## Table of volume per atom, band gap and effective hole mass for crystals that contain titanium

The following table holds calculated values. It gives the volume per atom, band gap and effective hole mass for 8 crystals that contain titanium. The calculations used r2SCAN in VASP 6.6.1.

| crystal | structure | volume per atom (Å³) | band gap (eV) | hole mass (mₑ) |
|---|---|---|---|---|
| CsK3Ti2Ag4Te8 | Amm2 | 34.250 | 1.1 | 0.4 |
| TiIrSb | half-Heusler | 19.288 | 1.1 | 0.5 |
| TiGeN2O | Cm | 14.199 | 2.5 | 1.4 |
| TiGe4SnO12 | C2 | 13.220 | 3.8 | 2.5 |
| SrTi3Pb2O9 | Amm2 | 12.354 | 2.4 | 0.7 |
| KYTi2O6 | Amm2 | 11.752 | 2.5 | 1.3 |
| CaTiO3 | I4/mcm | 11.248 | 2.7 | 2.0 |
| Hf3TiO8 | I-42m | 10.773 | 3.8 | 1.6 |

Where the effective hole mass is larger, the band gap is usually larger too. CaTiO3 and Hf3TiO8 form an exception. CaTiO3 has the larger effective hole mass of the two, with 2.0 mₑ against 1.6 mₑ. Its band gap, however, is smaller, with 2.7 eV against 3.8 eV.